In this section we turn to 18 crystals that contain cobalt, whose volume per atom and density were calculated with r2SCAN using VASP and are set out in the table below. Of the quantities in the table, only the mean atomic mass is not a calculated result, being given by the formula of each crystal.

| crystal | structure | volume per atom (Å³) | mean atomic mass (u) | density (g/cm³) |
|---|---|---|---|---|
| CoSi | zinc blende | 16.1 | 44 | 4.5 |
| CoPt2Si6 | P-3m1 | 14.7 | 69 | 7.7 |
| Co2Pd3Si10 | I4/mmm | 14.4 | 48 | 5.5 |
| CoNiRu2Si8 | C2/m | 13.7 | 45 | 5.5 |
| CoF3 | ReO3 type | 13.6 | 29 | 3.5 |
| ZrTiCo2Si4 | Pm | 13.4 | 46 | 5.7 |
| Al3CoNi | P3m1 | 13.4 | 40 | 4.9 |
| Ti4Co4NiRu | P4/mmm | 12.6 | 59 | 7.7 |
| Co3NiSi8 | C2/m | 12.6 | 38 | 5.1 |
| AlCoCu2 | P-3m1 | 12.2 | 53 | 7.2 |
| TiAl2Co3 | P4/mmm | 12.0 | 46 | 6.4 |
| Co3Rh | Cu3Au type | 11.9 | 70 | 9.8 |
| Mn3GaCo4 | Cmmm | 11.5 | 59 | 8.5 |
| GaCo | CsCl type | 11.5 | 64 | 9.3 |
| Zn2CdCo6Si3 | Cmmm | 11.4 | 57 | 8.3 |
| CoNi6Pt | Pmm2 | 11.2 | 76 | 11.2 |
| FeCoNi2 | Pm | 10.9 | 58 | 8.8 |
| CoNi | NiAs type | 10.6 | 59 | 9.2 |

Among these crystals the density is highest for CoNi6Pt, at 11.2 g/cm³, and lowest for CoF3, at 3.5 g/cm³. Comparing the density with the mean atomic mass, one finds that the two mostly rise together, a higher density going with a higher mean atomic mass in most of the table.

Compare FeCoNi2 and CoPt2Si6. Although the density of FeCoNi2 is higher (8.8 g/cm³ against 7.7 g/cm³), its mean atomic mass (58 u) is lower than the 69 u of CoPt2Si6. Density is the ratio of mean atomic mass to volume per atom, and in the comparison of CoPt2Si6 with FeCoNi2 the denominator decides the matter. Each atom of CoPt2Si6 occupies 14.7 Å³, against 10.9 Å³ in FeCoNi2, which more than offsets the greater mass of the atoms of CoPt2Si6.